Density of states near the Fermi level, mean nearest-neighbour distance, surface energy and work function for a set of films that contain titanium

Calculated values of the density of states near the Fermi level, mean nearest-neighbour distance, surface energy and work function follow for 13 films that contain titanium. The method is PBEsol, and the program is the unnamed code.

```json
[
  {"crystal": "TiSb2(101)", "crystal structure": "I4/mcm", "film": "8.7 Å", "DOS within 0.2 eV of the Fermi level (states/eV per atom)": 0.67, "mean nearest-neighbour distance (Å)": 2.78, "surface energy (J/m²)": 1.081, "work function (eV)": 4.164},
  {"crystal": "TiSi(100)", "crystal structure": "Cmmm", "film": "7.2 Å", "DOS within 0.2 eV of the Fermi level (states/eV per atom)": 0.69, "mean nearest-neighbour distance (Å)": 2.62, "surface energy (J/m²)": 1.749, "work function (eV)": 3.952},
  {"crystal": "TiTaSi2Ge2(100)", "crystal structure": "C2", "film": "8.5 Å", "DOS within 0.2 eV of the Fermi level (states/eV per atom)": 0.59, "mean nearest-neighbour distance (Å)": 2.56, "surface energy (J/m²)": 1.910, "work function (eV)": 4.322},
  {"crystal": "TiVGe2(100)", "crystal structure": "Imm2", "film": "4.8 Å", "DOS within 0.2 eV of the Fermi level (states/eV per atom)": 0.93, "mean nearest-neighbour distance (Å)": 2.49, "surface energy (J/m²)": 1.794, "work function (eV)": 3.938},
  {"crystal": "TiSi2(001)", "crystal structure": "Fddd", "film": "4.3 Å", "DOS within 0.2 eV of the Fermi level (states/eV per atom)": 0.77, "mean nearest-neighbour distance (Å)": 2.47, "surface energy (J/m²)": 2.071, "work function (eV)": 4.043},
  {"crystal": "Ti4AlRu5(101)", "crystal structure": "P4/mmm", "film": "6.0 Å", "DOS within 0.2 eV of the Fermi level (states/eV per atom)": 0.51, "mean nearest-neighbour distance (Å)": 2.43, "surface energy (J/m²)": 3.147, "work function (eV)": 3.707},
  {"crystal": "Ti3SeS2(010)", "crystal structure": "Cm", "film": "8.2 Å", "DOS within 0.2 eV of the Fermi level (states/eV per atom)": 0.84, "mean nearest-neighbour distance (Å)": 2.42, "surface energy (J/m²)": 1.758, "work function (eV)": 3.739},
  {"crystal": "HfTi2CN2(110)", "crystal structure": "I4/mmm", "film": "6.6 Å", "DOS within 0.2 eV of the Fermi level (states/eV per atom)": 0.28, "mean nearest-neighbour distance (Å)": 2.08, "surface energy (J/m²)": 1.434, "work function (eV)": 3.065},
  {"crystal": "ZrTiNbN3(11-20)", "crystal structure": "P3m1", "film": "6.2 Å", "DOS within 0.2 eV of the Fermi level (states/eV per atom)": 0.52, "mean nearest-neighbour distance (Å)": 2.04, "surface energy (J/m²)": 2.708, "work function (eV)": 3.100},
  {"crystal": "ZrTi2N3(10-10)", "crystal structure": "P-3m1", "film": "10.6 Å", "DOS within 0.2 eV of the Fermi level (states/eV per atom)": 0.47, "mean nearest-neighbour distance (Å)": 2.04, "surface energy (J/m²)": 2.894, "work function (eV)": 4.024},
  {"crystal": "Ti4C3N(11-20)", "crystal structure": "R-3m", "film": "6.0 Å", "DOS within 0.2 eV of the Fermi level (states/eV per atom)": 0.46, "mean nearest-neighbour distance (Å)": 2.00, "surface energy (J/m²)": 3.709, "work function (eV)": 3.583},
  {"crystal": "Ti2VCN2(11-20)", "crystal structure": "P3m1", "film": "5.9 Å", "DOS within 0.2 eV of the Fermi level (states/eV per atom)": 0.55, "mean nearest-neighbour distance (Å)": 1.96, "surface energy (J/m²)": 3.071, "work function (eV)": 3.759},
  {"crystal": "TiV2C2(11-20)", "crystal structure": "R-3m", "film": "7.3 Å", "DOS within 0.2 eV of the Fermi level (states/eV per atom)": 0.67, "mean nearest-neighbour distance (Å)": 1.96, "surface energy (J/m²)": 3.557, "work function (eV)": 3.666}
]
```

Highest value of surface energy: Ti4C3N(11-20), 3.709 J/m². Lowest value: TiSb2(101), 1.081 J/m². A higher surface energy generally goes with a smaller mean nearest-neighbour distance. TiTaSi2Ge2(100) and HfTi2CN2(110) run against this tendency. TiTaSi2Ge2(100) has the higher surface energy, 1.910 J/m² against 1.434 J/m², but its mean nearest-neighbour distance, 2.56 Å, is larger than the 2.08 Å of HfTi2CN2(110). The same deviation also occurs for Ti4AlRu5(101) and ZrTiNbN3(11-20). With 3.147 J/m², Ti4AlRu5(101) has the higher surface energy of the two (ZrTiNbN3(11-20): 2.708 J/m²), yet its mean nearest-neighbour distance of 2.43 Å is larger than the 2.04 Å of ZrTiNbN3(11-20). Of the crystals in the table, 4 contain carbon. Their mean surface energy is 2.943 J/m², against 2.124 J/m² for the remaining ones.